**Worked example: formation energy and volume per atom for crystals of space group P-3m1**

The formation energy and volume per atom of 14 crystals of space group P-3m1 are given below. These values come from calculations with PBEsol in GPAW.

```
crystal	formation energy (eV/atom)	volume per atom (Å³)
Rh3Mo2	0.099	14.41
Fe8Ni3Cu	0.086	11.19
InAg2Au	0.012	18.23
CuAgSn2	-0.036	20.33
NiPtS2	-0.192	14.46
AlIn2N3	-0.220	11.11
Zn3Te2Se	-0.232	21.10
Hf3V3Al6C10	-0.368	10.88
CoNiS2	-0.403	12.41
WMo2N3	-0.547	9.82
Al3Pd2	-0.784	15.84
Ti4AlGaC2	-0.790	13.51
HfMoN2	-1.008	10.70
K2AgI3	-1.159	36.25
```

Sorting by the volume per atom does not put the formation energy in any clear order. The two quantities appear unrelated here. Two crystals can match in the volume per atom and still differ in the formation energy. For Hf3V3Al6C10 and HfMoN2 the volumes per atom are 10.88 Å³ and 10.70 Å³. The formation energies are -0.368 eV/atom and -1.008 eV/atom. Of all the crystals, K2AgI3 has the largest volume per atom, with 36.25 Å³. At the other end stands WMo2N3, with 9.82 Å³. Consider only the 3 crystals that contain silver. Their mean volume per atom comes to 24.94 Å³. The remaining crystals give a mean of 13.22 Å³.